Listed in this table are 14 crystals that contain strontium, together with their mean nearest-neighbour distance and maximum zone-centre phonon frequency without LO shift. All values were calculated with PBEsol using VASP.

| crystal | mean nearest-neighbour distance (Å) | max. phonon at Γ, no LO shift (cm⁻¹) |
|---|---|---|
| SrPb (Cmcm) | 3.26 | 117.6 |
| SrTiO3 (R3c) | 2.05 | 820.7 |
| Sr2LaNbO6 (Fm-3m) | 2.22 | 833.9 |
| SrCaTi2O6 (I-42m) | 2.06 | 815.0 |
| Sr2Hg (I4/mmm) | 3.37 | 118.3 |
| SrCdAsCl (Pmm2) | 2.87 | 211.1 |
| Sr2TiPbO6 (I4/m) | 2.10 | 730.6 |
| SrTiO3 (I4/mcm) | 2.09 | 818.7 |
| SrHfC3N6 (R3) | 1.44 | 2089.5 |
| SrCaTi2O6 (Amm2) | 2.01 | 777.5 |
| SrInSn (P6_3/mmc) | 3.05 | 163.9 |
| BaSrO4 (Cmmm) | 1.86 | 931.0 |
| SrAlSn (P6_3/mmc) | 2.93 | 288.6 |
| SrTi2PbO6 (P4mm) | 2.04 | 774.1 |

Of the crystals in the table, SrHfC3N6 has the highest maximum zone-centre phonon frequency without LO shift, at 2089.5 cm⁻¹, and SrPb the lowest, at 117.6 cm⁻¹. The mean nearest-neighbour distance generally decreases as the maximum zone-centre phonon frequency without LO shift increases. Where the maximum zone-centre phonon frequency without LO shift is higher, the mean nearest-neighbour distance is for the most part smaller. An exception is found in Sr2LaNbO6 and SrTi2PbO6. The maximum zone-centre phonon frequency without LO shift of Sr2LaNbO6 is higher (833.9 cm⁻¹ against 774.1 cm⁻¹), but its mean nearest-neighbour distance, at 2.22 Å, is larger than that of SrTi2PbO6, at 2.04 Å.